Computed change in volume per atom, distance to the site's neighbours, maximum gap near the Fermi level and substitution energy of selected cadmium-doped crystals

We report calculated change in volume per atom, distance to the site's neighbours, maximum gap near the Fermi level and substitution energy for 9 cadmium-doped crystals. Calculations used r2SCAN+rVV10 in the unnamed plane-wave code.

<table>
<tr><th>crystal</th><th>crystal structure</th><th>defect</th><th>change in volume (%)</th><th>mean distance to neighbours (Å)</th><th>max. gap near the Fermi level (eV)</th><th>substitution energy (eV)</th></tr>
<tr><td>CuInS2</td><td>P-4m2</td><td>Cd-doped, cell of 32 atoms</td><td>-0.06</td><td>2.5139</td><td>0.47</td><td>0.38</td></tr>
<tr><td>Pt2Bi2O7</td><td>Fd-3m</td><td>Cd-doped, cell of 44 atoms</td><td>-1.39</td><td>2.4338</td><td>1.01</td><td>-0.40</td></tr>
<tr><td>LaYAl2O6</td><td>R32</td><td>Cd-doped, cell of 40 atoms</td><td>4.19</td><td>2.1396</td><td>4.83</td><td>8.61</td></tr>
<tr><td>GeSe</td><td>Pnma</td><td>Cd-doped, cell of 32 atoms</td><td>0.21</td><td>2.6520</td><td>0.94</td><td>-0.32</td></tr>
<tr><td>PbTe</td><td>rock salt</td><td>Cd-doped, cell of 32 atoms</td><td>-1.17</td><td>3.1217</td><td>0.68</td><td>0.39</td></tr>
<tr><td>SnS2</td><td>CdI2 type</td><td>Cd-doped, cell of 27 atoms</td><td>-2.84</td><td>2.6390</td><td>1.42</td><td>2.12</td></tr>
<tr><td>MgZnGeSnO6</td><td>R3</td><td>Cd-doped, cell of 40 atoms</td><td>2.03</td><td>2.1380</td><td>3.02</td><td>0.89</td></tr>
<tr><td>GeBi2Te4</td><td>R-3m</td><td>Cd-doped, cell of 28 atoms</td><td>-2.41</td><td>3.0809</td><td>0.91</td><td>0.19</td></tr>
<tr><td>BiSb5Te6Se3</td><td>Cm</td><td>Cd-doped, cell of 30 atoms</td><td>-1.43</td><td>2.9508</td><td>0.49</td><td>-0.29</td></tr>
</table>

The distance to the site's neighbours of Cd-doped PbTe, 3.1217 Å, is the maximum of the set. The minimum, 2.1380 Å, belongs to Cd-doped MgZnGeSnO6. In most cases the distance to the site's neighbours is smaller where the maximum gap near the Fermi level is larger. Cd-doped GeBi2Te4 deviates from this trend: its maximum gap near the Fermi level (0.91 eV) exceeds that of Cd-doped CuInS2 (0.47 eV), yet its distance to the site's neighbours (3.0809 Å) is larger than that of Cd-doped CuInS2 (2.5139 Å). Crystals that contain tellurium (3 in total) show a mean distance to the site's neighbours of 3.0511 Å, compared with 2.4194 Å for the others. Defects are treated in the neutral charge state. Formation energies are given relative to the pure elements as reservoirs.